The table below lists the mean nearest-neighbour distance, Fermi velocity and formation energy of 10 crystals that contain titanium, calculated with PBEsol in VASP. No calculation is needed for the mean atomic mass, which is determined by the formula.

```
crystal,mean nearest-neighbour distance (Å),mean atomic mass (u),mean Fermi velocity (×10⁵ m/s),formation energy (eV/atom)
TiNiIrRu (P4mm),2.548,99.96,2.361,-0.19
Ti2CuIr (P4/mmm),2.637,87.88,2.092,-0.48
TiTaSi2 (Pmm2),2.584,71.25,4.918,-0.46
LiTiAg2 (Heusler),2.739,67.64,2.958,0.03
TiTaSiC (R3m),2.270,67.23,4.513,-0.64
Ti2Mo (P-3m1),2.665,63.89,2.774,-0.09
Ti3Zn (Pmm2),2.765,52.25,1.523,-0.04
Ti2NO (R-3m),2.083,31.43,5.362,-2.32
LiTiS2 (P-3m1),2.465,29.73,3.870,-1.51
ScTiC2 (R-3m),2.198,29.21,5.646,-0.57
```

Among these crystals, the highest Fermi velocity belongs to ScTiC2, at 5.646 ×10⁵ m/s, and the lowest to Ti3Zn, at 1.523 ×10⁵ m/s. Where the mean nearest-neighbour distance is larger, the Fermi velocity is in most cases lower. This does not hold for TiTaSi2 and LiTiS2. The mean nearest-neighbour distance of TiTaSi2 is larger (2.584 Å against 2.465 Å), while its Fermi velocity is higher (4.918 ×10⁵ m/s against 3.870 ×10⁵ m/s).